Crystals of space group R-3m that contain copper: lattice parameter c, density and Fermi velocity

The following table gives lattice parameter c, density and Fermi velocity for 6 crystals of space group R-3m that contain copper, as calculated by VASP at the vdW-DF-cx level. The mean atomic mass listed for each crystal follows directly from its formula.

```
crystal    c (Å)  mean atomic mass (u)  density (g/cm³)  mean Fermi velocity (×10⁵ m/s)
CuSn     11.9082                 91.13             8.22                          12.237
NiCu     12.2378                 61.12             9.34                           3.517
AlCu     12.2421                 45.26             5.58                           8.986
CuPd     12.6856                 84.98            10.67                           6.286
CuPt     12.7557                129.31            15.85                           7.491
CuAg     13.0342                 85.71             9.93                          12.259
```

Lattice parameter c: maximum 13.0342 Å for CuAg, minimum 11.9082 Å for CuSn. Crystals with a larger lattice parameter c tend to have a higher density. AlCu and CuSn do not follow this tendency. The lattice parameter c of AlCu is larger (12.2421 Å vs. 11.9082 Å), yet its density is lower than that of CuSn (5.58 g/cm³ vs. 8.22 g/cm³).